### Table of Fermi velocity and degree of spin polarisation near the Fermi level for crystals that contain aluminium

The Fermi velocity and degree of spin polarisation near the Fermi level shown here for 9 crystals that contain aluminium are calculated values. ABINIT was used, with PBE as the method.

```
crystal            mean Fermi velocity (×10⁵ m/s)  degree of spin polarisation (%)
AlCoNiIr (F-43m)                            2.493                            58.61
AlNi2Ag (P3m1)                              2.566                            34.05
AlCoCuIr (F-43m)                            2.592                            68.83
AlCoAgIr (F-43m)                            2.618                            70.40
AlCu2Mo (F-43m)                             2.650                            14.12
TiAl2Ag (Heusler)                           2.889                            32.70
AlCo (NiAs type)                            3.429                            38.81
AlCo (WC type)                              4.536                            19.09
Al2CoCu (P4/mmm)                            5.742                             0.51
```

In general, the Fermi velocity is lower where the degree of spin polarisation near the Fermi level is higher. This does not hold for every pair. AlCoAgIr has a higher degree of spin polarisation near the Fermi level than AlCoNiIr (70.40 % against 58.61 %), but a higher Fermi velocity (2.618 ×10⁵ m/s against 2.493 ×10⁵ m/s). Among the listed crystals, the degree of spin polarisation near the Fermi level is highest for AlCoAgIr, at 70.40 %, and lowest for Al2CoCu, at 0.51 %. The 3 crystals that contain iridium have a mean degree of spin polarisation near the Fermi level of 65.95 %, the others one of 23.21 %.